The following table gives the calculated mean nearest-neighbour distance and formation energy of 15 crystals that contain lead. The calculations were carried out with LDA in SIESTA 5.4.2.

```
crystal      structure  mean nearest-neighbour distance (Å)  formation energy (eV/atom)
Sr2HfPbO6         C2/m                                2.139                      −3.062
AlGaPbO4            Cc                                1.851                      −2.324
Sr2SnPbO6         Pmm2                                2.147                      −2.320
Pb3P2O8           R-3m                                1.758                      −2.168
Sr3PbS4          Pm-3m                                2.956                      −2.033
SrRu2PbO6         Amm2                                2.079                      −1.821
Cd4Pb2SeS5        P3m1                                2.585                      −0.553
PbBi6Se10         R-3m                                2.920                      −0.440
MgHg2PbTe4         R3m                                2.826                      −0.268
AuPb2SbTe5        P3m1                                3.033                      −0.132
AlPbTe            R-3m                                2.701                      −0.012
BaMnPb2         I4/mmm                                3.020                       0.004
CdSnPb            Fmmm                                3.047                       0.048
ZnPbAsP     I2_12_12_1                                2.443                       0.075
MoPb2           P6_222                                2.953                       0.687
```

The values of the mean nearest-neighbour distance extend from 1.758 Å, obtained for Pb3P2O8, up to 3.047 Å, obtained for CdSnPb. As a rule, though not without exceptions, the crystals with the higher formation energies are also those with the larger mean nearest-neighbour distances. Comparison of ZnPbAsP with Sr3PbS4 shows a departure from this pattern. The formation energy of ZnPbAsP is higher (0.075 eV/atom compared with −2.033 eV/atom), whereas its mean nearest-neighbour distance is smaller (2.443 Å compared with 2.956 Å).